### Table of maximum zone-centre phonon frequency without LO shift, minimum optical phonon frequency and mean nearest-neighbour distance for crystals of three elements

The table lists the maximum zone-centre phonon frequency without LO shift, minimum optical phonon frequency and mean nearest-neighbour distance of 14 crystals of three elements. All values were calculated with PBEsol in the unnamed code.

| crystal | structure | max. phonon at Γ, no LO shift (cm⁻¹) | min. optical phonon at Γ (cm⁻¹) | mean nearest-neighbour distance (Å) |
|---|---|---|---|---|
| WMoO6 | P4cc | 1034 | -189.01 | 1.81 |
| Ni5Si3Ge2 | P4/mmm | 364 | -27.43 | 2.43 |
| CuBiS2 | I-42d | 286 | -26.95 | 2.39 |
| KTlTe | Pnma | 130 | 13.21 | 3.26 |
| NaAlTe2 | I-42d | 331 | 33.80 | 2.74 |
| Ag2GeO3 | Pmmn | 796 | 37.31 | 1.91 |
| TaNb3S8 | Cmmm | 441 | 48.94 | 2.41 |
| TaSbO5 | Pm | 870 | 64.16 | 1.92 |
| ZnAg2O4 | I4_1/amd | 640 | 68.54 | 1.97 |
| ThGeS | I4/mmm | 272 | 72.68 | 2.84 |
| GaCuS2 | I-42d | 356 | 83.63 | 2.27 |
| Ca2SeS | P-6m2 | 233 | 100.42 | 2.81 |
| YIn3O6 | R3 | 584 | 128.46 | 2.14 |
| Al3Ni2Rh | P-3m1 | 353 | 140.29 | 2.50 |

In most cases, a higher maximum zone-centre phonon frequency without LO shift goes with a smaller mean nearest-neighbour distance. There may be exceptions. An exception is Ni5Si3Ge2. Its maximum zone-centre phonon frequency without LO shift is higher than that of CuBiS2, at 364 cm⁻¹ against 286 cm⁻¹. Its mean nearest-neighbour distance is larger, though, at 2.43 Å against 2.39 Å. One more exception is TaNb3S8 compared with GaCuS2. Its maximum zone-centre phonon frequency without LO shift is higher, 441 cm⁻¹ against 356 cm⁻¹. Its mean nearest-neighbour distance is larger, 2.41 Å against 2.27 Å. KTlTe has the largest mean nearest-neighbour distance in the table, at 3.26 Å. WMoO6 has the smallest mean nearest-neighbour distance, at 1.81 Å. Any negative frequency in the table is really an imaginary one. It means that this form of the structure is not stable.